Calculated elastic constant C11, band gap, longitudinal speed of sound and elastic constant C33 are given below for 13 crystals of space group R3m. All values were obtained with PBEsol using the unnamed plane-wave code.

```
crystal      C11 (GPa)  band gap (eV)  longitudinal speed of sound (km/s)  C33 (GPa)
Ga3B2P5          194.1          0.406                               7.139      255.5
LiScNCl          191.9          3.510                               6.409       98.0
ZnAlSeN          189.7          0.000                               5.942      233.5
Be4CdSe2S3       134.0          2.094                               5.904      183.5
Si7Sn3           125.2          0.000                               5.722      148.7
ZnGaIn3CdO8      231.9          1.185                               5.719      232.8
ZrTiSn2O6        229.7          2.058                               5.514      159.0
Ge11Pb3           92.6          0.000                               3.768      101.2
SrZnGaPt         154.0          0.000                               3.649       85.8
Mg2ZnCd2Te5       62.3          1.042                               3.437       67.3
ZnCd4Te3Se2       71.3          0.217                               3.425       79.1
Sn4Te3Se          73.9          0.000                               3.339       50.9
Cd4HgTe3Se2       67.9          0.000                               3.194       71.5
```

On the whole, the longitudinal speed of sound tends to be higher where the elastic constant C33 is higher. The tendency does not hold for ZnGaIn3CdO8 and LiScNCl. Although ZnGaIn3CdO8 has a higher elastic constant C33 (232.8 GPa, against 98.0 GPa for LiScNCl), its longitudinal speed of sound of 5.719 km/s is lower than the 6.409 km/s of LiScNCl.